Crystals of space group C2/m: maximum zone-centre phonon frequency without LO shift, bulk modulus and mean nearest-neighbour distance

This table holds 9 crystals of space group C2/m. For each one it gives the maximum zone-centre phonon frequency without LO shift, bulk modulus and mean nearest-neighbour distance, as calculated with PET-MAD-S 1.6 in UPET.

<table>
<tr><th>crystal</th><th>max. phonon at Γ, no LO shift (cm⁻¹)</th><th>bulk modulus (GPa)</th><th>mean nearest-neighbour distance (Å)</th></tr>
<tr><td>Ge3SnTe4</td><td>152</td><td>42.21</td><td>2.971</td></tr>
<tr><td>Pb4TeSeS2</td><td>181</td><td>48.77</td><td>3.046</td></tr>
<tr><td>Nb2W2Mo</td><td>206</td><td>172.87</td><td>2.760</td></tr>
<tr><td>Sr3PbF8</td><td>334</td><td>74.37</td><td>2.512</td></tr>
<tr><td>Ti6Al5Ga</td><td>342</td><td>113.67</td><td>2.796</td></tr>
<tr><td>WMo2N3</td><td>599</td><td>311.14</td><td>2.168</td></tr>
<tr><td>Cs2SiS4</td><td>608</td><td>15.21</td><td>2.503</td></tr>
<tr><td>Zr4W3N7</td><td>620</td><td>205.11</td><td>2.159</td></tr>
<tr><td>Sc3AlIn2N6</td><td>680</td><td>199.36</td><td>2.183</td></tr>
</table>

The mean nearest-neighbour distance ranges from 2.159 Å for Zr4W3N7 to 3.046 Å for Pb4TeSeS2. The table shows a trend. When the maximum zone-centre phonon frequency without LO shift is higher, the mean nearest-neighbour distance is mostly smaller. Among the departures from this tendency is Pb4TeSeS2. Its maximum zone-centre phonon frequency without LO shift of 181 cm⁻¹ exceeds the 152 cm⁻¹ of Ge3SnTe4, whereas its mean nearest-neighbour distance (3.046 Å) is larger than the 2.971 Å found for Ge3SnTe4.